Volume per atom, density and formation energy across crystals that contain tantalum

Here are volume per atom, density and formation energy for 11 crystals that contain tantalum. None of these are measured. They were calculated with PBE in VASP. Unlike the other columns, the mean atomic mass is not computed. The formula gives it.

```
crystal              volume per atom (Å³)  density (g/cm³)  mean atomic mass (u)  formation energy (eV/atom)
TaC (P3m1)                           14.1            11.38                    96                       -0.10
TaNbN2 (Ama2)                        10.9            11.46                    75                       -1.17
KLuTaAlO6 (P4mm)                     12.0             7.19                    52                       -2.84
TaBiS5 (Pm)                          30.4             4.29                    79                       -0.28
HfTa5N6 (P-6m2)                      10.9            14.84                    97                       -1.16
Hf2TaSi9C12 (P31m)                   11.7             5.53                    39                       -0.11
TaNbSe5 (I4mm)                       40.1             3.95                    96                       -0.30
HfTa5C6 (P-3m1)                      11.4            14.00                    96                       -0.72
Na2ScTa2O8 (P4/mmm)                  15.3             4.84                    45                       -2.20
TaNb2B2 (P4/mbm)                     12.7            10.12                    78                       -0.67
TaNbN2 (P-62m)                       10.9            11.46                    75                       -1.17
```

As a rule, a higher density comes with a smaller volume per atom. The rule is not strict. The tendency does not hold for TaC and Hf2TaSi9C12. The density is 11.38 g/cm³ for TaC and 5.53 g/cm³ for Hf2TaSi9C12. The volume per atom is 14.1 Å³ for TaC and 11.7 Å³ for Hf2TaSi9C12, so larger for TaC. Compare TaC and Hf2TaSi9C12. The atoms of TaC need more room, but they average 96 u, while those of Hf2TaSi9C12 average 39 u. Density equals mean atomic mass over volume per atom. So the heavier atoms make TaC the denser crystal.